Minimum direct gap and ionisation energy: sheets that contain selenium

Here are 8 sheets that contain selenium. The minimum direct gap and ionisation energy in each row come from MS2 calculations run in GPAW 26.7.0. Before these calculations, the structures had been relaxed with rev-vdW-DF2.

```
crystal,form,minimum direct gap (eV),ionisation energy (eV)
Sn2TeSe,single layer,0.5,4.05
Ge2TeSe,single layer,0.7,4.35
Pb2TeSe,single layer,1.0,4.42
SnSe,3 layers,1.0,4.46
Ge2SeS,2 layers,1.3,4.78
GeSnSe2,single layer,1.2,4.82
WSe2,2 layers,1.6,5.18
MoSe2,single layer,1.5,5.46
```

Crystals with a larger minimum direct gap mostly have a higher ionisation energy too. Ge2SeS and GeSnSe2 go against this. Ge2SeS has the larger minimum direct gap, 1.3 eV to 1.2 eV, while its ionisation energy of 4.78 eV is lower than the 4.82 eV of GeSnSe2. The minimum direct gap ranges from 0.5 eV for Sn2TeSe up to 1.6 eV for WSe2. The 3 crystals that contain tellurium have a mean minimum direct gap of 0.7 eV. The others average 1.3 eV.